The distance to the site's neighbours and maximum gap near the Fermi level of 6 point defects in crystals that contain magnesium were calculated with r2SCAN by means of GPAW. The values are reported in the table below.

```
crystal     crystal structure                      defect  mean distance to neighbours (Å)  max. gap near the Fermi level (eV)
MgCdHg2Se4               Pmm2  Bi-doped, cell of 32 atoms                             2.81                               0.210
Mg2Ge            antifluorite  Sb-doped, cell of 24 atoms                             2.93                               0.335
BaMg2Bi2                P-3m1                      25% Sn                             2.96                               0.550
Y4MgZnS8                F-43m                     12.5% P                             2.34                               0.626
MgHgSe2                P6_3mc  Te-doped, cell of 32 atoms                             2.76                               0.691
MgZnCd2O4                  Pm   Y-doped, cell of 32 atoms                             2.14                               0.927
```

- A tendency is seen for the maximum gap near the Fermi level to decrease as the distance to the site's neighbours increases: crystals with a larger distance to the site's neighbours mostly show a smaller maximum gap near the Fermi level.
- An exception is provided by BaMg2Bi2 with 25% Sn and Bi-doped MgCdHg2Se4. The distance to the site's neighbours is larger for BaMg2Bi2 with 25% Sn, at 2.96 Å compared with 2.81 Å, yet the maximum gap near the Fermi level of BaMg2Bi2 with 25% Sn is larger, at 0.550 eV compared with 0.210 eV.
- Among the crystals listed, Y-doped MgZnCd2O4 has the largest maximum gap near the Fermi level, at 0.927 eV, whereas the smallest maximum gap near the Fermi level, 0.210 eV, belongs to Bi-doped MgCdHg2Se4.